# Substitution energy and change in volume per atom of lead-doped crystals

Using r2SCAN in the unnamed plane-wave code, we obtained the substitution energy and change in volume per atom of 9 lead-doped crystals. The table shows them.

| crystal | crystal structure | defect | substitution energy (eV) | change in volume (%) |
|---|---|---|---|---|
| ZnSnAs2 | I-42d | Pb-doped, cell of 32 atoms | 0.57 | 0.7 |
| AlGa2N3 | P6_3mc | Pb-doped, cell of 36 atoms | 4.59 | 3.3 |
| BaMg2Ge2 | I4/mmm | Pb-doped, cell of 25 atoms | 1.08 | 2.1 |
| In7As6P | R3 | Pb-doped, cell of 28 atoms | 1.42 | 1.8 |
| CdP2 | Pna2_1 | Pb-doped, cell of 24 atoms | 1.74 | 3.8 |
| AlGaW2B2 | Amm2 | Pb-doped, cell of 30 atoms | 4.03 | 3.0 |
| MgO2 | Pa-3 | Pb-doped, cell of 48 atoms | 5.39 | 4.1 |
| Li3Bi | Fm-3m | Pb-doped, cell of 32 atoms | 2.51 | 6.3 |
| InCd2AgS4 | I-42m | Pb-doped, cell of 40 atoms | 1.65 | 1.2 |

The change in volume per atom largely follows the substitution energy. Crystals with a higher substitution energy mostly show a larger change in volume per atom. Compare Pb-doped AlGa2N3 with Pb-doped Li3Bi. The substitution energy of Pb-doped AlGa2N3 is higher, at 4.59 eV against 2.51 eV. But its change in volume per atom is smaller, at 3.3 % against 6.3 %. Pb-doped AlGaW2B2 and Pb-doped CdP2 also break the trend. Pb-doped AlGaW2B2 has the higher substitution energy (4.03 eV vs. 1.74 eV), yet its change in volume per atom is smaller than that of Pb-doped CdP2 (3.0 % vs. 3.8 %).

Neutral defects are assumed throughout. Energies refer to the pure elements as the source and sink of atoms.